**Table of change in volume per atom and distance to the site's neighbours for vanadium-doped crystals**

Tblite 0.8.0 was used with GFN1-xTB to calculate change in volume per atom and distance to the site's neighbours. The calculations cover 14 vanadium-doped crystals. The table below gives the results.

```
crystal,crystal structure,defect,change in volume (%),mean distance to neighbours (Å)
WMoSe2S2,P-6m2,"V-doped, cell of 24 atoms",-3.34,2.422
TiMoS4,P-6m2,"V-doped, cell of 24 atoms",-2.71,2.401
WMoSeS3,P3m1,"V-doped, cell of 24 atoms",-2.55,2.380
WMoS4,R3m,"V-doped, cell of 24 atoms",-2.45,2.364
Ti4C3N,Pm-3m,"V-doped, cell of 32 atoms",-2.28,2.175
Nb3S4,P6_3/m,"V-doped, cell of 28 atoms",-2.26,2.548
WMo2S6,Cm,"V-doped, cell of 27 atoms",-2.21,2.378
WSeS,P-6m2,"V-doped, cell of 24 atoms",-2.13,2.393
W3MoS8,Imm2,"V-doped, cell of 24 atoms",-1.88,2.366
Ru,hcp,"V-doped, cell of 36 atoms",-1.64,2.671
W2MoS6,Cm,"V-doped, cell of 36 atoms",-1.52,2.372
W2Mo2SeS7,Cm,"V-doped, cell of 24 atoms",-1.16,2.395
WS2,P6_3/mmc,"V-doped, +4.5% biaxial strain in the (0001) plane, cell of 24 atoms",-1.03,2.416
WMo2SeS5,P3m1,"V-doped, cell of 36 atoms",-0.81,2.408
```

The distance to the site's neighbours is largest for V-doped Ru (2.671 Å) and smallest for V-doped Ti4C3N (2.175 Å). Knowing the change in volume per atom of a crystal in this table says little about its distance to the site's neighbours.